Computed minimum optical phonon frequency, lattice parameter a and elastic constant C12 for a set of crystals of space group Pm-3n

For 11 crystals of space group Pm-3n, the minimum optical phonon frequency, lattice parameter a and elastic constant C12 are given in the following table. The values were obtained from calculations with PET-OMAD-S in UPET.

| crystal | min. optical phonon at Γ (cm⁻¹) | a (Å) | C12 (GPa) |
|---|---|---|---|
| Cr3Sn | 105.1 | 4.729 | 133.79 |
| V3Pt | 111.3 | 4.753 | 138.46 |
| Mo3Si | 148.6 | 4.860 | 128.42 |
| V3Sb | 115.3 | 4.871 | 107.32 |
| Mo3Ge | 135.6 | 4.905 | 124.57 |
| AlMo3 | 164.1 | 4.919 | 113.64 |
| Al3Pt | 96.1 | 4.941 | 89.51 |
| Nb3Os | 123.6 | 5.118 | 131.82 |
| Ta3Au | 71.5 | 5.176 | 113.60 |
| Zr3Hg | 80.0 | 5.516 | 57.41 |
| Zr3Sn | 81.4 | 5.560 | 53.42 |

For V3Pt, the elastic constant C12 is highest in the table, at 138.46 GPa. For Zr3Sn, it is lowest, at 53.42 GPa. In general, the elastic constant C12 tends to be lower where the lattice parameter a is larger. This is a tendency, not a strict rule. Not all crystals follow the trend, as Nb3Os and V3Sb show. The lattice parameter a is larger for Nb3Os (5.118 Å versus 4.871 Å), but the elastic constant C12 of Nb3Os, 131.82 GPa, is higher than that of V3Sb, 107.32 GPa.